**Computed effective electron mass and band gap for crystals that contain scandium**

Calculations with r2SCAN+rVV10, carried out in VASP, provide the effective electron mass and band gap of the 9 crystals that contain scandium listed below. Structural relaxation was carried out in advance with r2SCAN, not with the method used for the values reported here.

| crystal | electron mass (mₑ) | band gap (eV) |
|---|---|---|
| ScAlGa2N4 (Cmmm) | 0.2 | 0.9 |
| YSc2In2N5 (Cmmm) | 0.2 | 1.0 |
| ScAl2Ag3O6 (C2/m) | 0.5 | 2.0 |
| Sc2AlAg3O6 (C2/m) | 0.6 | 2.3 |
| ScAlGa2N4 (Pm) | 0.3 | 3.2 |
| Sc2GaInO6 (R3) | 0.4 | 3.9 |
| La2ScAlO6 (C2/m) | 0.9 | 4.5 |
| Sc3GaO6 (R3) | 1.9 | 4.9 |
| ScAlO3 (R32) | 2.0 | 4.9 |

As a rule, though not without exceptions, the crystals with the larger band gap are also those with the larger effective electron mass. This does not hold for ScAlGa2N4 (Pm) and ScAl2Ag3O6. The band gap is 3.2 eV for ScAlGa2N4 (Pm) and 2.0 eV for ScAl2Ag3O6, whereas the effective electron mass is 0.3 mₑ for ScAlGa2N4 (Pm) and 0.5 mₑ for ScAl2Ag3O6, so that the effective electron mass of ScAlGa2N4 (Pm) is smaller. A mean band gap of 3.8 eV is obtained for the 6 crystals that contain oxygen, against 1.7 eV for all others.